The table below lists the change in volume per atom and distance to the site's neighbours of 10 point defects in crystals that contain nickel. All values were calculated with MEAM in LAMMPS.

\begin{tabular}{lrrrr}
\hline
crystal & crystal structure & defect & change in volume (\%) & mean distance to neighbours (Å) \\
\hline
V3Ni & Pm-3n & Ti-doped, cell of 32 atoms & 0.86 & 2.767 \\
AlNi & CsCl type & Ti-doped, cell of 32 atoms & 3.36 & 2.682 \\
Fe2Co3Ni3 & Pmmm & 8.33\% Mn & 0.29 & 2.528 \\
Ni & fcc & 6.25\% W & 2.35 & 2.525 \\
MnCo4Ni3 & P-4m2 & 25\% Fe & 1.14 & 2.522 \\
Mn2CoNi9 & P4/mmm & Fe-doped, cell of 48 atoms & -0.01 & 2.518 \\
MnFe3Ni12 & P4/mmm & 8.33\% Co & -0.06 & 2.516 \\
MnFe2Ni9 & P4/mmm & 5.56\% Co & -0.02 & 2.515 \\
Fe2Ni3 & R-3m & 8.33\% Mn & 0.63 & 2.512 \\
MnNi & CsCl type & Co-doped, cell of 32 atoms & -0.24 & 2.467 \\
\hline
\end{tabular}

The change in volume per atom ranges from −0.24 % for Co-doped MnNi to 3.36 % for Ti-doped AlNi. In most cases, a larger distance to the site's neighbours goes together with a larger change in volume per atom.

Compare Ti-doped V3Ni and Ni with 6.25% W: the distance to the site's neighbours is larger for Ti-doped V3Ni (2.767 Å as opposed to 2.525 Å), yet the change in volume per atom of Ti-doped V3Ni is smaller, at 0.86 % against 2.35 %. The same departure from the tendency is seen for Fe2Co3Ni3 with 8.33% Mn relative to MnCo4Ni3 with 25% Fe. Fe2Co3Ni3 with 8.33% Mn has a larger distance to the site's neighbours, 2.528 Å as opposed to 2.522 Å. Its change in volume per atom is nevertheless smaller, at 0.29 % compared with 1.14 % for MnCo4Ni3 with 25% Fe. The distance to the site's neighbours of Ni with 6.25% W (2.525 Å) is close to that of Fe-doped Mn2CoNi9 (2.518 Å), but the change in volume per atom is clearly different, at 2.35 % against −0.01 %. Taking the 5 crystals that contain manganese as one group, their mean change in volume per atom is 0.16 %. The remaining crystals have a mean of 1.50 %.